Data on static permittivity, refractive index, elastic constant C11 and birefringence for crystals that contain silver

We report the calculated static permittivity, refractive index, elastic constant C11 and birefringence of 9 crystals that contain silver. All values come from PBEsol runs in VASP.

```
crystal     structure  static relative permittivity  long-wavelength refractive index  C11 (GPa)  birefringence, extraordinary less ordinary index
Al2CuAgO4       P-6m2                         10.11                              2.41     302.86                                             −0.24
AgCl        rock salt                         12.15                              2.34      77.86                                              0.00
Rb2AgI3         P-3m1                          9.30                              1.97      17.96                                             −0.11
NaAgBrCl          R3m                          9.11                              1.97      48.74                                             −0.09
LiTaNbAgO6         R3                         53.83                              2.49     199.80                                             −0.04
NaAgCl2        P4/mmm                          9.47                              2.00      56.44                                              0.01
YAgS2            P3m1                         14.30                              2.73     116.61                                             −0.03
Zn2AlAgS4       I-42m                          8.87                              2.48     100.30                                             −0.02
LuAgS2           R-3m                         25.39                              2.90     144.58                                             −0.17
```

A higher elastic constant C11 mostly goes with a higher refractive index. Compared with YAgS2, Al2CuAgO4 has a higher elastic constant C11, 302.86 GPa against 116.61 GPa, and nevertheless a lower refractive index, 2.41 against 2.73.